The maximum atomic spin moments given here for 12 crystals of space group P4/mmm were obtained by calculation, using r2SCAN+rVV10 as implemented in VASP 6.6.1. All crystal structures in this set come from an earlier relaxation with PBEsol. The mean atomic mass needs no calculation. It is given by the formula of each crystal. Whether each of these crystals can be made is not something these calculations can show. Some exist only on paper.

| crystal | mean atomic mass (u) | max. spin moment of an atom (μB) |
|---|---|---|
| Hf5Co4Ni | 119 | 1.33 |
| Ti3Ag5 | 85 | 0.82 |
| CoAg | 83 | 2.00 |
| Ba3Fe2TeO5 | 66 | 3.87 |
| Ba2MnFeO6 | 48 | 3.38 |
| Sr2NbRuO6 | 47 | 0.92 |
| Sr2VSbO6 | 44 | 1.58 |
| Sr2FeRuO6 | 43 | 3.61 |
| SrFeCO2 | 37 | 2.74 |
| LuTiAl2O6 | 37 | 1.07 |
| Ca2TiRuO6 | 33 | 0.69 |
| Ca2TiFeO6 | 28 | 2.44 |

In this table, the mean atomic mass and the maximum atomic spin moment show no clear relation to each other. Of all crystals in the table, Ba3Fe2TeO5 has the largest maximum atomic spin moment (3.87 μB) and Ca2TiRuO6 the smallest (0.69 μB). Averaged over the 5 crystals that contain iron, the maximum atomic spin moment is 3.21 μB. For the remaining crystals the mean is 1.20 μB.